# Computed change in volume per atom, maximum gap near the Fermi level and substitution energy for a set of phosphorus-doped crystals

This table gives change in volume per atom, maximum gap near the Fermi level and substitution energy for 13 phosphorus-doped crystals. The values are not measured. They were calculated with HSE06, using the unnamed code.

| crystal | crystal structure | defect | change in volume (%) | max. gap near the Fermi level (eV) | substitution energy (eV) |
|---|---|---|---|---|---|
| AgInTe2 | I-42d | P-doped, cell of 32 atoms | −2.38 | 0.9 | 1.652 |
| Sr2Ca2BiSbO | I4mm | P-doped, cell of 35 atoms | −1.96 | 1.4 | −0.226 |
| ZnIn2SnAs4 | I-42m | P-doped, cell of 32 atoms | −0.68 | 0.6 | 0.069 |
| HgS | zinc blende | P-doped, cell of 32 atoms | −0.29 | 0.3 | 1.733 |
| ZnTe | zinc blende | P-doped, cell of 32 atoms | 1.12 | 1.4 | 4.267 |
| LaCO | C2/m | P-doped, cell of 24 atoms | 2.42 | 1.9 | 1.368 |
| Mg3Nb6O11 | P-3m1 | P-doped, cell of 40 atoms | 2.98 | 0.4 | 5.630 |
| Sc2O3 | C2/m | P-doped, cell of 45 atoms | 2.98 | 1.4 | 8.079 |
| LiC2O2 | C2/m | P-doped, cell of 50 atoms | 3.51 | 1.9 | 0.898 |
| Sr3Ti2O7 | I4/mmm | P-doped, cell of 48 atoms | 3.65 | 1.5 | 7.868 |
| LiTaO3 | R3c | P-doped, cell of 40 atoms | 4.26 | 1.8 | 7.733 |
| GeO2 | P4_12_12 | P-doped, cell of 24 atoms | 5.87 | 2.7 | 4.357 |
| Sr2TiO4 | I4/mmm | P-doped, cell of 35 atoms | 6.62 | 1.8 | 8.343 |

The maximum gap near the Fermi level is largest for P-doped GeO2, at 2.7 eV, and smallest for P-doped HgS, at 0.3 eV. As a rule of thumb for this table, the larger the maximum gap near the Fermi level, the larger the change in volume per atom. Not every pair of crystals follows it. The tendency does not hold for P-doped Sr2Ca2BiSbO and P-doped Mg3Nb6O11. For P-doped Sr2Ca2BiSbO, the maximum gap near the Fermi level is 1.4 eV and the change in volume per atom is −1.96 %. For P-doped Mg3Nb6O11, they are 0.4 eV and 2.98 %. So P-doped Sr2Ca2BiSbO has the larger maximum gap near the Fermi level but the smaller change in volume per atom. P-doped LaCO and P-doped Sr3Ti2O7 break the tendency too. The maximum gap near the Fermi level of P-doped LaCO is larger, at 1.9 eV compared with 1.5 eV for P-doped Sr3Ti2O7, but its change in volume per atom is smaller, at 2.42 % compared with 3.65 %. For the 9 crystals that contain oxygen, the mean maximum gap near the Fermi level is 1.6 eV, compared with 0.8 eV for the others.

All defects here carry no charge. Their energies refer to atoms exchanged with the pure elements.